The table lists band gap, surface energy and mean nearest-neighbour distance for 12 films with (110) faces that contain oxygen, calculated with PBE in VASP.

| crystal | crystal structure | film | band gap (eV) | surface energy (J/m²) | mean nearest-neighbour distance (Å) |
|---|---|---|---|---|---|
| CaO(110) | rock salt | 5.1 Å | 1.36 | 1.6 | 2.35 |
| ZnCdO2(110) | P4/mmm | 6.9 Å | 0.00 | 0.4 | 2.20 |
| Ba2CaMoO6(110) | Fm-3m | 9.0 Å | 1.94 | 0.9 | 2.13 |
| Mg2ZnCdO4(110) | P4mm | 6.6 Å | 1.13 | 0.6 | 2.10 |
| LiTiO2(110) | P4/mmm | 10.5 Å | 0.00 | 0.7 | 1.99 |
| Li2O(110) | antifluorite | 8.2 Å | 3.35 | 0.9 | 1.96 |
| Ta2O5(110) | Cmmm | 7.4 Å | 2.77 | 0.5 | 1.89 |
| ZrTiO4(110) | Pmc2_1 | 7.2 Å | 3.41 | 0.4 | 1.88 |
| BiVO4(110) | I4_1/amd | 7.8 Å | 2.19 | 0.5 | 1.83 |
| Al2O3(110) | C2/m | 5.7 Å | 3.90 | 1.4 | 1.78 |
| SnSiO4(110) | I4_1/amd | 9.3 Å | 1.73 | 1.0 | 1.74 |
| SiO2(110) | I-42d | 7.1 Å | 3.56 | 1.9 | 1.59 |

Band gap and mean nearest-neighbour distance tend to move in opposite directions here. Crystals with a larger band gap mostly show a smaller mean nearest-neighbour distance. The tendency does not hold for Li2O(110) compared with SnSiO4(110). With band gap values of 3.35 eV and 1.73 eV, their mean nearest-neighbour distances are 1.96 Å and 1.74 Å, so the mean nearest-neighbour distance of Li2O(110) is larger.